Each row of the table is one of 7 films that contain nickel, and the columns give the work function and density of states near the Fermi level. These values were obtained by calculation with PBE+SOC in SIESTA. Before these calculations, the crystal structures had been relaxed with a different method, PBE.

| crystal | film | work function (eV) | DOS within 0.2 eV of the Fermi level (states/eV per atom) |
|---|---|---|---|
| Zr2Hf3Ni5(001) | 10 Å, Zr at the surface | 3.379 | 0.807 |
| NiAgRu2(101) | 8 Å, Ag at the surface | 4.322 | 1.381 |
| HfNi(001) | 10 Å, Hf at the surface | 3.620 | 0.785 |
| AlNiRu2(101) | 8 Å, Al at the surface | 4.584 | 1.240 |
| Hf3Ti2Ni5(001) | 10 Å, Ti at the surface | 3.471 | 0.949 |
| NiCuRu2(101) | 8 Å, Cu at the surface | 4.871 | 1.317 |
| NiRu(101) | 8 Å, Ni at the surface | 4.865 | 1.534 |

There is a tendency here, though not a strict law. A higher density of states near the Fermi level generally goes with a larger work function. Not every pair follows this rule. Zr2Hf3Ni5(001) has a higher density of states near the Fermi level than HfNi(001) (0.807 states/eV per atom against 0.785 states/eV per atom), yet its work function is smaller: 3.379 eV against 3.620 eV.